## Crystals with the Heusler structure that contain silicon: lattice parameter a and density

Each of the 12 crystals with the Heusler structure that contain silicon below appears with its lattice parameter a and density, computed with PBEsol in GPAW.

<table>
<tr><th>crystal</th><th>a (Å)</th><th>density (g/cm³)</th></tr>
<tr><td>Ni2ReSi</td><td>5.741</td><td>11.642</td></tr>
<tr><td>MnCo2Si</td><td>5.577</td><td>7.694</td></tr>
<tr><td>VCo2Si</td><td>5.618</td><td>7.376</td></tr>
<tr><td>MnRu2Si</td><td>5.857</td><td>9.426</td></tr>
<tr><td>CrRu2Si</td><td>5.861</td><td>9.311</td></tr>
<tr><td>AlFe2Si</td><td>5.573</td><td>6.400</td></tr>
<tr><td>Fe2ReSi</td><td>5.728</td><td>11.518</td></tr>
<tr><td>FeCo2Si</td><td>5.566</td><td>7.774</td></tr>
<tr><td>Co2MoSi</td><td>5.747</td><td>8.464</td></tr>
<tr><td>CrCo2Si</td><td>5.580</td><td>7.568</td></tr>
<tr><td>Ni2OsSi</td><td>5.719</td><td>11.921</td></tr>
<tr><td>Li2CdSi</td><td>6.273</td><td>4.154</td></tr>
</table>

At 11.921 g/cm³, the density of Ni2OsSi is the highest in the table, while Li2CdSi has the lowest, 4.154 g/cm³. In this set of crystals, the density does not follow the lattice parameter a in any clear way. Although the lattice parameter a of Co2MoSi (5.747 Å) is close to that of Ni2OsSi (5.719 Å), their density differs clearly, at 8.464 g/cm³ and 11.921 g/cm³.